In this exercise we look at 11 crystals of space group P4mm that contain nickel. For each one, the net spin moment per atom and density were calculated with PBE, using VASP 6.6.1.

| crystal | net moment per atom (μB) | density (g/cm³) |
|---|---|---|
| Mn4CoNi2Pt | 2.249 | 9.4 |
| MnFe4Ni3Pd2 | 1.741 | 8.8 |
| Mn2Fe3CoNi4 | 1.280 | 8.5 |
| Fe2Ni3Ag3 | 1.016 | 9.1 |
| MnInNiAg | 0.971 | 8.6 |
| MnCoNiCu | 0.942 | 8.6 |
| FeCoNi9Pt | 0.859 | 10.2 |
| ZnFeNiSn | 0.608 | 8.5 |
| BaNi2AsP | 0.090 | 6.2 |
| Al4CoNi2Pt | 0.055 | 7.9 |
| TiCoNiAg | 0.037 | 8.3 |

Of all the crystals listed, FeCoNi9Pt has the highest density, 10.2 g/cm³, while BaNi2AsP has the lowest, 6.2 g/cm³. Comparing the columns, crystals with a larger net spin moment per atom mostly have a higher density as well. Compare Mn2Fe3CoNi4 and FeCoNi9Pt. Mn2Fe3CoNi4 has the larger net spin moment per atom, 1.280 μB against 0.859 μB. But its density, 8.5 g/cm³, is lower than the 10.2 g/cm³ of FeCoNi9Pt. Splitting the table helps here. The 5 crystals that contain iron average 9.0 g/cm³ in density, while the rest average 8.2 g/cm³.